**Calculated mean nearest-neighbour distances of crystals of space group Cm**

The table below lists the mean nearest-neighbour distances of 11 crystals of space group Cm, as calculated with PBEsol in VASP 6.6.1. It should be kept in mind that the mean atomic mass depends only on the formula and is not a computed result.

| crystal | mean atomic mass (u) | mean nearest-neighbour distance (Å) |
|---|---|---|
| HfTi2NbO8 | 41.3 | 1.902 |
| Al2PN | 24.7 | 2.029 |
| Ga2In3Sb3As2 | 99.9 | 2.591 |
| CoNiRu2Si8 | 45.4 | 2.307 |
| NiCu3Pt2 | 106.6 | 2.541 |
| Nb3Si3C5 | 38.5 | 1.932 |
| Ba2SrTi4PbO12 | 47.6 | 2.047 |
| Al4In2P5N | 42.2 | 2.252 |
| In4SbAs2P | 95.2 | 2.613 |
| NbWSi2Ge2 | 79.7 | 2.662 |
| Ta2Nb2WMoC3N3 | 75.5 | 2.172 |

As a rule, though not without exceptions, the mean nearest-neighbour distance is larger for those crystals whose mean atomic mass is higher. An exception to this is found in NiCu3Pt2 and NbWSi2Ge2. The mean atomic mass of NiCu3Pt2 is higher (106.6 u against 79.7 u), yet its mean nearest-neighbour distance is smaller, at 2.541 Å compared with 2.662 Å. The mean nearest-neighbour distance ranges from 1.902 Å for HfTi2NbO8 to 2.662 Å for NbWSi2Ge2.